Below are the transverse speed of sound, maximum zone-centre phonon frequency without LO shift and shear modulus of 10 crystals of four elements, all calculated with MACE-MPA-0 in MACE 0.3.16.

```
crystal	structure	transverse speed of sound (km/s)	max. phonon at Γ, no LO shift (cm⁻¹)	shear modulus (GPa)
Ti2NbVN4	C2/m	4.5	567.07	129
LuYAl2O6	Imm2	3.5	746.52	83
Sc2TiSnO7	Cm	3.4	861.47	45
CoNiSiGe	P2_1/m	3.2	358.73	72
Mn2Co2SiGe	P-6m2	3.1	356.35	71
La2GaNi8Cu	P-6m2	2.6	276.46	54
Al3Cu3AgPt5	P2/m	2.3	263.14	70
TiIrRuW	P4mm	2.0	236.35	56
AlCu3Ag3Sn	Pm	1.6	236.25	22
CdHg2Se2S	Imm2	1.4	222.43	13
```

Crystals with a higher transverse speed of sound mostly have a higher maximum zone-centre phonon frequency without LO shift as well, though not in every case. Ti2NbVN4 and Sc2TiSnO7 go the other way. The transverse speed of sound is 4.5 km/s for Ti2NbVN4 and 3.4 km/s for Sc2TiSnO7, so higher for Ti2NbVN4, but the maximum zone-centre phonon frequency without LO shift of Ti2NbVN4 is lower, 567.07 cm⁻¹ against 861.47 cm⁻¹. Sc2TiSnO7 has the highest maximum zone-centre phonon frequency without LO shift in the table, at 861.47 cm⁻¹, and CdHg2Se2S the lowest, at 222.43 cm⁻¹.